**Ionisation energy, electron affinity, minimum direct gap and surface energy calculated for films that contain gallium**

The table below gives the ionisation energy, electron affinity, minimum direct gap and surface energy for 19 films that contain gallium. All values were obtained from PBEsol calculations carried out in Quantum ESPRESSO.

\begin{tabular}{lrrrrrr}
\hline
crystal & crystal structure & film & ionisation energy (eV) & electron affinity (eV) & minimum direct gap (eV) & surface energy (J/m²) \\
\hline
Sc4GaN5(110) & C2/m & 8.9 Å & 3.5 & 2.72 & 0.940 & 2.7 \\
ScGaN2(010) & Pmc2\_1 & 11.8 Å & 3.9 & 2.16 & 1.853 & 1.8 \\
Ga3In2As5(100) & C2 & 18.5 Å & 4.8 & 3.92 & 0.835 & 0.8 \\
GaIn2As3(010) & Imm2 & 12.6 Å & 4.8 & 4.28 & 0.490 & 0.6 \\
Ga3In2SbAs4(11-20) & R3m & 8.4 Å & 4.9 & 3.95 & 0.973 & 0.5 \\
Al2Ga3Sb4As(100) & Imm2 & 4.3 Å & 4.9 & 4.15 & 0.772 & 0.5 \\
AlGa3SbAs3(010) & Cm & 8.2 Å & 4.9 & 4.10 & 1.258 & 0.6 \\
GaIn2AsP2(11-20) & P3m1 & 8.2 Å & 5.1 & 3.98 & 1.234 & 0.6 \\
Al3Ga2InAs6(010) & Cm & 12.2 Å & 5.2 & 4.29 & 1.190 & 0.7 \\
GaIn2AsN2(11-20) & P3m1 & 3.6 Å & 5.3 & 3.83 & 1.519 & 0.3 \\
GaIn2P3(100) & I-4m2 & 4.0 Å & 5.3 & 3.88 & 1.468 & 0.6 \\
AlGaInP3(010) & Imm2 & 7.9 Å & 5.4 & 4.25 & 1.503 & 0.8 \\
GaInN2(11-20) & P3m1 & 6.7 Å & 5.5 & 4.61 & 0.966 & 1.4 \\
Al3Ga2P4N(010) & Cm & 7.4 Å & 5.6 & 4.15 & 1.488 & 0.9 \\
Ga3AsN2(100) & Imm2 & 3.4 Å & 5.6 & 3.30 & 2.527 & 0.6 \\
Al3Ga2AsP4(010) & Cm & 3.9 Å & 5.8 & 3.84 & 2.118 & 0.7 \\
GaInO3(100) & C2/m & 12.7 Å & 6.7 & 4.91 & 1.874 & 0.5 \\
NbGaO4(110) & C2/m & 10.8 Å & 7.2 & 3.82 & 3.459 & 0.8 \\
GaHO2(010) & Pnma & 6.0 Å & 7.4 & 4.47 & 2.976 & 1.1 \\
\hline
\end{tabular}

The ionisation energy ranges from 3.5 eV for Sc4GaN5(110) to 7.4 eV for GaHO2(010). A higher ionisation energy is, for most of the crystals, accompanied by a larger minimum direct gap. For GaInN2(11-20) and ScGaN2(010) the trend is reversed: GaInN2(11-20) has the higher ionisation energy of the two (5.5 eV against 3.9 eV), while its minimum direct gap is smaller (0.966 eV against 1.853 eV).